**Crystals that contain sulfur: effective electron mass and band gap**

For 7 crystals that contain sulfur I calculated the effective electron mass and band gap with RPBE, running the calculations in GPAW. The table lists the results. All structures come from an earlier relaxation with PBE+D3(BJ), and I used them as they were. The mean atomic mass follows from the chemical formula alone, so it is not a computed result.

```
crystal,structure,mean atomic mass (u),electron mass (mₑ),band gap (eV)
In4Te2SeS,Pm,103,0.1,0.4
WSeS,R3m,98,0.5,0.9
In4TeSe2S,Pm,97,0.1,0.4
In4Se3S,Pm,91,0.1,0.5
PtSn2S6,P-3m1,69,0.4,0.7
HfSn2S6,P-3m1,68,0.5,1.1
ZrSn2S6,P-3m1,58,0.7,1.0
```

As a rule, the effective electron mass is larger where the band gap is larger, though not in every case. Against this tendency, the effective electron mass of HfSn2S6 (0.5 mₑ) is smaller than that of ZrSn2S6 (0.7 mₑ), although HfSn2S6 has a larger band gap (1.1 eV against 1.0 eV). Of the crystals in the table, 3 contain indium. Their mean band gap is 0.4 eV, while the others average 0.9 eV.